Calculated work function, surface energy and density of states near the Fermi level of films that contain cobalt

We calculated the work function, surface energy and density of states near the Fermi level of 11 films that contain cobalt with PBEsol, using Quantum ESPRESSO, and the results are given below.

```
crystal         crystal structure    film  work function (eV)  surface energy (J/m²)  DOS within 0.2 eV of the Fermi level (states/eV per atom)
CoIr2Ru(010)                   Cm   4.0 Å                4.84                   3.32                                                        1.6
CoRh(001)                    C2/m  17.3 Å                4.81                   2.70                                                        1.5
CoIr2(0001)             CdI2 type  12.7 Å                5.52                   2.24                                                        1.3
VCo2MoSi2(100)             Pmn2_1   5.3 Å                4.90                   3.28                                                        1.2
CoNiCu(11-20)                P3m1   6.2 Å                4.57                   2.49                                                        1.1
Co2Pd(001)                   Immm  11.9 Å                4.36                   2.83                                                        1.1
CoCu(10-10)             NiAs type   6.4 Å                4.88                   2.07                                                        1.0
TiCoO3(0001)                  R-3  13.8 Å                4.77                   0.90                                                        0.7
Al5CoNi4(110)              P4/mmm   6.0 Å                4.84                   1.91                                                        0.5
Al3Co(111)             Cu3Au type  10.9 Å                4.34                   0.98                                                        0.5
CoPtSi4(101)               P4/mmm   6.4 Å                4.88                   1.19                                                        0.2
```

CoIr2Ru(010) had the highest density of states near the Fermi level, 1.6 states/eV per atom, and CoPtSi4(101) the lowest, 0.2 states/eV per atom. Where the density of states near the Fermi level was higher, the surface energy was usually higher too. CoIr2(0001) and Co2Pd(001) went against this. CoIr2(0001) had the higher density of states near the Fermi level, 1.3 states/eV per atom against 1.1 states/eV per atom, but its surface energy, 2.24 J/m², was lower than the 2.83 J/m² of Co2Pd(001).